All band gap, formation energy and effective hole mass values for the 16 crystals of space group P3m1 below were calculated in VASP 6.6.1 at the rev-vdW-DF2 level.

| crystal | band gap (eV) | formation energy (eV/atom) | hole mass (mₑ) |
|---|---|---|---|
| GaInS2 | 0.8 | -0.6435 | 0.327 |
| CaPb2I6 | 2.3 | -1.2800 | 1.034 |
| Mo2TeSe3 | 0.7 | -0.5562 | 1.263 |
| Al2TeSe | 1.0 | -0.5258 | 0.331 |
| HgPb2I6 | 1.2 | -0.7900 | 0.904 |
| Ga7InSe7S | 0.6 | -0.5608 | 0.205 |
| HfSn2SeS5 | 0.6 | -0.8790 | 0.551 |
| Ge2SbAsS5 | 0.5 | -0.3061 | 1.124 |
| ZrSn3Se5S3 | 0.5 | -0.6729 | 0.685 |
| Sn3Se2S4 | 0.7 | -0.4450 | 0.642 |
| Sn3Se4S2 | 0.5 | -0.3869 | 0.634 |
| AlB5P2N4 | 0.7 | -0.1241 | 0.486 |
| Sc3GeSbSe7 | 0.4 | -1.1465 | 0.435 |
| Zr2Sn3Se5S5 | 0.5 | -0.8769 | 0.333 |
| TiSi3C4 | 1.0 | -0.1917 | 0.728 |
| ZrHfSn2Se4S4 | 0.5 | -1.0080 | 0.607 |

The band gap and the effective hole mass show no clear relation to each other in this table. It should be kept in mind that calculations like these leave open whether all of the crystals can be made, as some exist only on paper.